Table of Debye temperature, shear modulus and elastic constant C44 for crystals of three elements

SevenNet was used with SevenNet-l3i5 to calculate the Debye temperature, shear modulus and elastic constant C44 of the 13 crystals of three elements tabulated below.

```
crystal          structure  elastic Debye temperature (K)  shear modulus (GPa)  C44 (GPa)
ScAlO3    cubic perovskite                            811               111.62        119
Zr4HfO10              R-3m                            555                96.34        141
Sc2Ti2O7             Fd-3m                            695                88.18         70
BaNbO3    cubic perovskite                            474                77.35         63
Ti3Co8W                R3m                            418                75.21         70
AlNi5As             P4/mmm                            393                55.79         80
TiBiO3    cubic perovskite                            368                52.92         45
HfCrN2                 P-6                            328                45.77         49
TiBiO3                 R3m                            316                38.63         42
Sr2NF                Fd-3m                            332                32.45         37
TaCoSi        half-Heusler                            247                32.03         28
In2SbP               P-4m2                            211                20.24         24
CdSiSb2              I-42d                            170                12.94         16
```

At 141 GPa, the elastic constant C44 of Zr4HfO10 is the highest in the table, whereas that of CdSiSb2, at 16 GPa, is the lowest. In most cases, the entries with a higher shear modulus are also those with a higher elastic constant C44. The trend does not hold for BaNbO3 and AlNi5As. Although BaNbO3 has the higher shear modulus of the two (77.35 GPa versus 55.79 GPa), its elastic constant C44 of 63 GPa is lower than that of AlNi5As (80 GPa). The mean elastic constant C44 is 80 GPa for the 6 crystals that contain oxygen and 43 GPa for those that do not.